The table lists the surface energy and density of states near the Fermi level of 8 films that contain copper. All values were calculated with LDA in the unnamed code.

| crystal | crystal structure | film | surface energy (J/m²) | DOS within 0.2 eV of the Fermi level (states/eV per atom) |
|---|---|---|---|---|
| Cu2AgSn(010) | P2_1/m | 8.7 Å | 1.04 | 0.30 |
| SrLaCuO4(100) | I4mm | 9.5 Å | 1.33 | 0.35 |
| AlCu(010) | C2/m | 4.0 Å | 1.53 | 0.42 |
| Al6CuIrMo(100) | I4mm | 8.0 Å | 1.53 | 0.49 |
| Cu4Pt(10-11) | R-3m | 4.5 Å | 2.09 | 0.38 |
| Al2CoCu(010) | Cmmm | 9.8 Å | 2.26 | 0.78 |
| NiCu3(11-20) | R-3m | 3.7 Å | 2.39 | 0.82 |
| Ti2CoCu(010) | P2_1/m | 4.5 Å | 2.48 | 1.27 |

In most cases, where the density of states near the Fermi level is higher, the surface energy is higher. Not all pairs follow the trend. Al6CuIrMo(100) has a higher density of states near the Fermi level than Cu4Pt(10-11) (0.49 states/eV per atom vs. 0.38 states/eV per atom). Its surface energy is lower, though: 1.53 J/m² vs. 2.09 J/m².